Summary of formation energy and maximum atomic spin moment for crystals of space group Fm-3m

We calculated the formation energy and maximum atomic spin moment of 12 crystals of space group Fm-3m with PBE+U, using VASP, and the results are given below.

```json
[
  {"crystal": "Ba2VRhO6", "formation energy (eV/atom)": -2.474, "max. spin moment of an atom (μB)": 0.00},
  {"crystal": "Sr2TaNiO6", "formation energy (eV/atom)": -2.826, "max. spin moment of an atom (μB)": 1.56},
  {"crystal": "Ba2NiReO6", "formation energy (eV/atom)": -2.476, "max. spin moment of an atom (μB)": 1.82},
  {"crystal": "Ba2CoMoO6", "formation energy (eV/atom)": -2.533, "max. spin moment of an atom (μB)": 2.72},
  {"crystal": "K2CoNiF6", "formation energy (eV/atom)": -2.678, "max. spin moment of an atom (μB)": 2.77},
  {"crystal": "K2CrAgF6", "formation energy (eV/atom)": -2.739, "max. spin moment of an atom (μB)": 2.93},
  {"crystal": "MnIn6Si2O9", "formation energy (eV/atom)": -1.936, "max. spin moment of an atom (μB)": 3.79},
  {"crystal": "Mn6CdO8", "formation energy (eV/atom)": -1.683, "max. spin moment of an atom (μB)": 4.27},
  {"crystal": "Cs2MnAuF6", "formation energy (eV/atom)": -2.465, "max. spin moment of an atom (μB)": 4.35},
  {"crystal": "Eu3Pd20Si6", "formation energy (eV/atom)": -0.699, "max. spin moment of an atom (μB)": 6.70},
  {"crystal": "Eu3Cd8Pd4", "formation energy (eV/atom)": -0.420, "max. spin moment of an atom (μB)": 6.75},
  {"crystal": "Gd6Be15Pd8", "formation energy (eV/atom)": -0.333, "max. spin moment of an atom (μB)": 6.99}
]
```

Of all entries, the formation energy was highest for Gd6Be15Pd8 (−0.333 eV/atom) and lowest for Sr2TaNiO6 (−2.826 eV/atom). Where the formation energy was higher, the maximum atomic spin moment was usually larger too. A counterexample was Ba2VRhO6 compared with K2CrAgF6. Its formation energy of −2.474 eV/atom exceeded the −2.739 eV/atom of K2CrAgF6, but its maximum atomic spin moment of 0.00 μB was smaller than the 2.93 μB of K2CrAgF6.